### Films that contain calcium: band gap and surface energy from calculation

This table gathers band gap and surface energy for 11 films that contain calcium. All of them came from PBEsol calculations run in GPAW 26.7.0.

```
crystal            crystal structure    film  band gap (eV)  surface energy (J/m²)
CaHF(110)               half-Heusler   5.7 Å           3.73                   0.63
SrCaSbI(110)                  P4/mmm  13.2 Å           0.33                   0.27
CaAlSi(11-20)                  P-6m2   4.2 Å           0.00                   1.14
CaZnF4(001)                   I4_1/a  11.0 Å           5.00                   0.48
Ca4SbAsO(100)                   I4mm   4.6 Å           1.03                   0.73
SrCaSn(010)                     Pnma   5.1 Å           0.00                   0.64
Ca2Si2As3Br3(010)                 Cm   8.2 Å           1.13                   0.12
CaCdS2O8(010)                   Amm2   3.5 Å           3.21                   0.34
SrCaCdPt2(010)                  Imm2   8.8 Å           0.00                   1.02
Ca2GaSn(010)                    Amm2   4.5 Å           0.00                   0.84
CaHfZnIr(110)                  F-43m   7.0 Å           0.00                   1.06
```

Where the band gap was larger, the surface energy was usually lower. One exception was CaHF(110) compared with SrCaSbI(110). Its band gap was larger, at 3.73 eV versus 0.33 eV, but its surface energy, at 0.63 J/m², was higher than the 0.27 J/m² of SrCaSbI(110). Among these crystals, CaAlSi(11-20) had the highest surface energy, at 1.14 J/m², and Ca2Si2As3Br3(010) the lowest, at 0.12 J/m².